### Effective electron mass and minimum direct gap of crystals of space group P4/mmm

Calculated values of the effective electron mass and minimum direct gap for 9 crystals of space group P4/mmm are collected in the table. The calculations used GLLB-SC in GPAW 26.7.0. The crystal structures were relaxed beforehand with PBE, a different method from the one used for these values. The mean atomic mass is not a result of the calculations. It follows directly from the formula.

```json
[
  {"crystal": "CaPbS2", "mean atomic mass (u)": 78, "electron mass (mₑ)": 0.189, "minimum direct gap (eV)": 1.4},
  {"crystal": "Cs2GePbI6", "mean atomic mass (u)": 131, "electron mass (mₑ)": 0.208, "minimum direct gap (eV)": 1.6},
  {"crystal": "BaCaSeO", "mean atomic mass (u)": 68, "electron mass (mₑ)": 0.437, "minimum direct gap (eV)": 4.0},
  {"crystal": "Cs2BaPbCl6", "mean atomic mass (u)": 82, "electron mass (mₑ)": 0.437, "minimum direct gap (eV)": 4.8},
  {"crystal": "BaSrHf2O6", "mean atomic mass (u)": 68, "electron mass (mₑ)": 0.569, "minimum direct gap (eV)": 6.9},
  {"crystal": "Na5AuSO2", "mean atomic mass (u)": 42, "electron mass (mₑ)": 0.619, "minimum direct gap (eV)": 4.8},
  {"crystal": "BaZr2PbO6", "mean atomic mass (u)": 62, "electron mass (mₑ)": 0.807, "minimum direct gap (eV)": 6.0},
  {"crystal": "BaZr2SnO6", "mean atomic mass (u)": 53, "electron mass (mₑ)": 0.814, "minimum direct gap (eV)": 5.3},
  {"crystal": "ZrHf3O8", "mean atomic mass (u)": 63, "electron mass (mₑ)": 1.054, "minimum direct gap (eV)": 6.3}
]
```

For the effective electron mass, the extremes are ZrHf3O8 at 1.054 mₑ and CaPbS2 at 0.189 mₑ. On the whole, the minimum direct gap is larger where the effective electron mass is larger. BaZr2SnO6 goes against this tendency. Its effective electron mass is larger than that of BaSrHf2O6 (0.814 mₑ against 0.569 mₑ), yet its minimum direct gap, 5.3 eV, is smaller than the 6.9 eV of BaSrHf2O6. Splitting the table, the 3 crystals that contain zirconium give a mean effective electron mass of 0.892 mₑ and the remaining ones 0.410 mₑ.